The table below gives elastic constant C33, minimum optical phonon frequency and mean nearest-neighbour distance for 7 crystals that contain silicon, all calculated with PET-MAD-S 1.6 using UPET.

```
crystal              C33 (GPa)  min. optical phonon at Γ (cm⁻¹)  mean nearest-neighbour distance (Å)
SiSnP2 (I-42d)              50                            43.09                               2.3937
K2HgSiSe4 (I-4)             23                            23.41                               2.6110
Cu2HgSiTe4 (I-4)            70                            40.56                               2.6020
Rb3SiH7 (P4/mbm)            43                            29.96                               2.0629
BaHfSiCl (R3m)              72                            60.90                               2.8669
Zr10AlGaSi6 (P-31m)        209                           108.26                               2.7475
TlSiP (R3m)                141                            30.11                               2.4427
```

I see a general tendency for a higher elastic constant C33 to go with a higher minimum optical phonon frequency. One case against the trend: for TlSiP the elastic constant C33 is 141 GPa and the minimum optical phonon frequency is 30.11 cm⁻¹, for SiSnP2 the elastic constant C33 is 50 GPa and the minimum optical phonon frequency is 43.09 cm⁻¹. The higher elastic constant C33 here comes with the lower minimum optical phonon frequency.